Below you'll find density and minimum direct gap of 10 crystals that contain selenium, as calculated with PBEsol in GPAW.

\begin{tabular}{lrr}
\hline
crystal & density (g/cm³) & minimum direct gap (eV) \\
\hline
Mg3Te2Se (P3m1) & 3.659 & 1.8 \\
Si2Se3S (C2) & 3.675 & 2.4 \\
Mg3HgSe2S2 (Cmm2) & 4.122 & 1.5 \\
BeCd3SeS3 (R3m) & 4.848 & 1.5 \\
Zn4Se3S (P3m1) & 5.106 & 1.3 \\
MgZn5Te3Se3 (P3m1) & 5.215 & 0.7 \\
Cd4TeSeS2 (Cm) & 5.421 & 0.4 \\
RhPSe (P2\_13) & 7.282 & 1.4 \\
AlAu2BSe4 (I-4) & 7.308 & 0.3 \\
FePdAs2Se2 (P2\_1) & 7.781 & 0.5 \\
\hline
\end{tabular}

FePdAs2Se2 has the highest density here (7.781 g/cm³), and Mg3Te2Se the lowest (3.659 g/cm³). Mostly, the crystals with a higher density show a smaller minimum direct gap. Not every crystal follows the trend. For RhPSe the density is 7.282 g/cm³, higher than the 5.215 g/cm³ of MgZn5Te3Se3, and still its minimum direct gap (1.4 eV) is larger than that of MgZn5Te3Se3 (0.7 eV). The 5 crystals that contain sulfur have a mean density of 4.634 g/cm³, the others one of 6.249 g/cm³. The density of RhPSe (7.282 g/cm³) is close to that of AlAu2BSe4 (7.308 g/cm³). Their minimum direct gap, however, is 1.4 eV and 0.3 eV respectively.